### Crystals of space group P-6m2 that contain selenium: formation energy and lattice parameter a

The following table contains the formation energy and lattice parameter a of 7 crystals of space group P-6m2 that contain selenium. None of the values are measured. They were obtained from calculations with PBEsol in SIESTA 5.4.2.

| crystal | formation energy (eV/atom) | a (Å) |
|---|---|---|
| Ni2TeSe | -0.0748 | 3.836 |
| Ba3SeS2 | -2.2377 | 4.467 |
| Na4SrSeC | 0.0384 | 4.747 |
| Mg3SeS2 | -1.3780 | 3.722 |
| Ba3Te2Se | -1.9530 | 4.736 |
| Cd3Te2Se | -0.2410 | 4.095 |
| Cu2TeSe | 0.0260 | 4.021 |

Among the crystals in the table, Na4SrSeC has the highest formation energy, at 0.0384 eV/atom, and Ba3SeS2 the lowest, at -2.2377 eV/atom. Knowing the formation energy of a crystal in this table does not allow a reliable guess at its lattice parameter a.